Table of estimated Vickers hardness, longitudinal speed of sound, transverse speed of sound and maximum zone-centre phonon frequency without LO shift for crystals that contain aluminium

Calculations with PBE in VASP 6.6.1 gave the estimated Vickers hardness, longitudinal speed of sound, transverse speed of sound and maximum zone-centre phonon frequency without LO shift of 9 crystals that contain aluminium, which are collected in this table.

| crystal | estimated Vickers hardness (GPa) | longitudinal speed of sound (km/s) | transverse speed of sound (km/s) | max. phonon at Γ, no LO shift (cm⁻¹) |
|---|---|---|---|---|
| AlInSbAs (Pmm2) | 4 | 4.21 | 2.37 | 315 |
| Al2GaSb2As (Pm) | 5 | 4.64 | 2.69 | 335 |
| GaAlAs2 (R3m) | 6 | 5.22 | 3.05 | 348 |
| Al4Sb3P (P-43m) | 5 | 5.10 | 2.92 | 351 |
| Al3InAs4 (P-43m) | 5 | 5.15 | 2.93 | 351 |
| Al3SbAsP (Cm) | 6 | 5.74 | 3.29 | 402 |
| Al3BAs4 (P-43m) | 7 | 6.05 | 3.55 | 509 |
| AlIn2N3 (I-4m2) | 10 | 6.30 | 3.39 | 627 |
| GaAlN2 (R3m) | 17 | 8.45 | 4.90 | 691 |

Of the crystals in the table, GaAlN2 had the highest maximum zone-centre phonon frequency without LO shift, at 691 cm⁻¹, and AlInSbAs the lowest, at 315 cm⁻¹. The longitudinal speed of sound tended to follow the maximum zone-centre phonon frequency without LO shift. Crystals whose maximum zone-centre phonon frequency without LO shift was higher generally showed a higher longitudinal speed of sound. Al4Sb3P and GaAlAs2 went against this. With a maximum zone-centre phonon frequency without LO shift of 351 cm⁻¹, Al4Sb3P exceeded GaAlAs2, at 348 cm⁻¹, yet the longitudinal speed of sound of Al4Sb3P was 5.10 km/s and thus lower than the 5.22 km/s of GaAlAs2. Of the crystals in the table, 6 contain arsenic. Their maximum zone-centre phonon frequency without LO shift averaged 377 cm⁻¹, whereas the others averaged 556 cm⁻¹.